# Density of states near the Fermi level and substitution energy of hafnium-doped crystals that contain molybdenum

Below are 7 hafnium-doped crystals that contain molybdenum with their density of states near the Fermi level and substitution energy. The values come from r2SCAN calculations run in VASP.

```
crystal    crystal structure                      defect  DOS within 0.4 eV of the Fermi level (states/eV per atom)  substitution energy (eV)
V5Mo                   P-3m1  Hf-doped, cell of 36 atoms                                                       1.33                     0.957
Ta2NbWMo2               Cmm2  Hf-doped, cell of 24 atoms                                                       0.73                     0.531
TiNb2Mo3              P4/mmm  Hf-doped, cell of 24 atoms                                                       1.09                     0.422
TiMo               CsCl type  Hf-doped, cell of 32 atoms                                                       1.47                     0.220
ZrMo2            cubic Laves  Hf-doped, cell of 24 atoms                                                       0.57                    −0.100
MoP                  WC type  Hf-doped, cell of 36 atoms                                                       0.41                    −0.759
TaNbMo2P4               Amm2  Hf-doped, cell of 24 atoms                                                       0.34                    −1.387
```

As a rule here, the substitution energy is higher in crystals whose density of states near the Fermi level is higher. Hf-doped TiMo and Hf-doped Ta2NbWMo2 go against this. Although Hf-doped TiMo has the higher density of states near the Fermi level of the two (1.47 states/eV per atom and 0.73 states/eV per atom), its substitution energy of 0.220 eV is lower than the 0.531 eV of Hf-doped Ta2NbWMo2. The substitution energy is highest for Hf-doped V5Mo, at 0.957 eV, and lowest for Hf-doped TaNbMo2P4, at −1.387 eV. These energies are for neutral defects. The pure elements serve as the source and sink of atoms.